### Volume per atom and density of crystals that contain iodine

The numbers in this table are calculated, not measured: volume per atom and density for 16 crystals that contain iodine, from PBE runs in VASP 6.6.1. The column for mean atomic mass is just taken from the formula, no calculation involved.

```
crystal,volume per atom (Å³),mean atomic mass (u),density (g/cm³)
BeI (CsCl type),22.0,67.96,5.12
BeI (rock salt),21.8,67.96,5.19
NaI (rock salt),34.8,74.95,3.57
MgI (Fd-3m),32.9,75.60,3.82
Sc3I2 (P-3m1),25.9,77.73,4.98
GeI (CsCl type),27.0,99.77,6.13
SmZn3I2 (P4/mmm),31.1,100.05,5.34
CuI2 (CdI2 type),34.2,105.78,5.14
GaAgI3 (R3m),38.6,111.66,4.80
Cd3I (P4/mmm),29.9,116.03,6.44
MgAuI3 (cubic perovskite),36.4,120.40,5.49
HgPI3 (cubic perovskite),34.9,122.45,5.83
PbI7 (Fm-3m),35.8,136.94,6.34
TaI3 (P4/mbm),40.7,140.41,5.73
TaI3 (ReO3 type),43.7,140.41,5.33
Hg3SI (P4mm),39.5,152.15,6.39
```

The volume per atom runs from 21.8 Å³ for BeI (rock salt) up to 43.7 Å³ for TaI3 (ReO3 type). Volume per atom and mean atomic mass tend to go up together here: where the volume per atom is larger, the mean atomic mass is mostly higher as well. Not every pair follows it. For NaI the volume per atom is 34.8 Å³ and for Cd3I it is 29.9 Å³, but the mean atomic mass of NaI (74.95 u) is lower than that of Cd3I (116.03 u). A close match in volume per atom doesn't mean a close mean atomic mass. Compare NaI (34.8 Å³, 74.95 u) with HgPI3 (34.9 Å³, 122.45 u).